We list 14 films with (010) faces in the table below. Each row shows the work function and surface energy of one crystal. These values were computed with PBEsol in GPAW.

| crystal | crystal structure | film | work function (eV) | surface energy (J/m²) |
|---|---|---|---|---|
| SrVN2(010) | P2_1/c | 3.7 Å | 1.681 | 1.0 |
| IrBi2(010) | P2_1/c | 10.2 Å | 4.363 | 0.9 |
| WMoO4(010) | Cmmm | 10.5 Å | 5.140 | 1.6 |
| TiSi2(010) | Fddd | 10.2 Å | 4.647 | 2.2 |
| Pb2TeSe(010) | Pmc2_1 | 22.6 Å | 3.628 | 0.3 |
| MnFeB2(010) | Pmc2_1 | 4.0 Å | 4.996 | 3.5 |
| NbW(010) | Cmmm | 6.8 Å | 4.777 | 3.1 |
| TiAl6Ni(010) | C2/m | 9.8 Å | 4.273 | 1.5 |
| HfTiGe2(010) | Amm2 | 7.6 Å | 3.921 | 1.8 |
| WMo3(010) | Cmmm | 4.4 Å | 4.543 | 3.1 |
| MnMo(010) | Cmmm | 4.2 Å | 4.640 | 2.9 |
| HfPtSi(010) | Pnma | 7.7 Å | 4.620 | 2.6 |
| NiPdGe2(010) | P2_1/m | 5.2 Å | 4.507 | 1.4 |
| InSn(010) | C2/m | 6.8 Å | 4.040 | 0.4 |

The table shows a tendency. The surface energy mostly grows with the work function. Compare WMoO4(010) with WMo3(010). The work function is larger for WMoO4(010) (5.140 eV against 4.543 eV). The surface energy is lower for WMoO4(010) (1.6 J/m² against 3.1 J/m²). This runs against the tendency.

Of the crystals in the table, 3 contain tungsten. For these, the surface energy averages 2.6 J/m². For the rest, it averages 1.7 J/m². Among these crystals, the surface energy is highest for MnFeB2(010) (3.5 J/m²). It is lowest for Pb2TeSe(010) (0.3 J/m²).